**Computed formation energy, volume per atom and effective electron mass of crystals that contain silicon**

Below are the formation energy, volume per atom and effective electron mass of 9 crystals that contain silicon, all calculated with BLYP in SIESTA 5.4.2.

| crystal | formation energy (eV/atom) | volume per atom (Å³) | electron mass (mₑ) |
|---|---|---|---|
| MgZn3Si4N8 (P1) | −1.0192 | 10.98 | 0.317 |
| Mg3ZnSi4N8 (P1) | −1.2342 | 11.13 | 0.331 |
| SrHfSi3O9 (P-6c2) | −3.1246 | 14.26 | 0.489 |
| CsRbSiF6 (F-43m) | −3.2480 | 19.45 | 0.532 |
| SiGeO4 (P2_1) | −2.0546 | 15.17 | 0.652 |
| Si2GeSnO8 (P1) | −1.9943 | 16.08 | 0.670 |
| ScTaPd2Si2 (R3m) | −0.5487 | 18.85 | 1.103 |
| HfSi3PbO9 (P-6c2) | −2.7868 | 14.45 | 1.721 |
| TiSiO4 (F-43m) | −2.9939 | 21.46 | 3.863 |

TiSiO4 has the largest effective electron mass in the table, at 3.863 mₑ, and MgZn3Si4N8 the smallest, at 0.317 mₑ. Broadly speaking, a crystal with a larger volume per atom also has a larger effective electron mass, but the pattern is not strict. Compare CsRbSiF6 with HfSi3PbO9. The volume per atom of CsRbSiF6 is larger (19.45 Å³ against 14.45 Å³), and still its effective electron mass of 0.532 mₑ is smaller than that of HfSi3PbO9, which is 1.721 mₑ.